Calculated formation energy, lattice parameter a and elastic constant C44: crystals of space group Pm-3m that contain nitrogen

This table covers 14 crystals of space group Pm-3m that contain nitrogen. For each crystal it gives formation energy, lattice parameter a and elastic constant C44, as calculated with PET-OMat-S in UPET.

| crystal | formation energy (eV/atom) | a (Å) | C44 (GPa) |
|---|---|---|---|
| MgIr3N | 0.250 | 4.1037 | 72.3 |
| Co3PbN | 0.189 | 3.9352 | 67.8 |
| Co4N | 0.046 | 3.7190 | 82.4 |
| ZnMo3N | -0.111 | 4.0951 | 77.4 |
| Mg4N | -0.200 | 4.4105 | 50.8 |
| Mn4N | -0.234 | 3.7470 | 104.9 |
| ScIn3N4 | -0.256 | 4.6669 | 121.7 |
| Mg3H3N | -0.461 | 4.2203 | 69.6 |
| Nb4C3N | -0.630 | 4.4935 | 112.1 |
| Sc3InN | -1.152 | 4.4727 | 86.5 |
| Mg3NCl3 | -1.305 | 4.9295 | 50.8 |
| Hf4CN3 | -1.644 | 4.5636 | 131.6 |
| Hf3TiN4 | -1.791 | 4.4787 | 114.8 |
| ScTi3N4 | -1.806 | 4.3129 | 153.7 |

The table shows a tendency. As the formation energy grows, the lattice parameter a mostly falls. The tendency fails for ScIn3N4 and ScTi3N4. The formation energy is -0.256 eV/atom for ScIn3N4 and -1.806 eV/atom for ScTi3N4. The lattice parameter a is 4.6669 Å for ScIn3N4 and 4.3129 Å for ScTi3N4, so that of ScIn3N4 is larger.

The tendency also fails for MgIr3N and Mn4N. MgIr3N has the higher formation energy, with 0.250 eV/atom compared with -0.234 eV/atom. Its lattice parameter a of 4.1037 Å is nonetheless larger than the value of 3.7470 Å for Mn4N. At 0.250 eV/atom, MgIr3N has the highest formation energy in the table. At the other end stands ScTi3N4, with -1.806 eV/atom.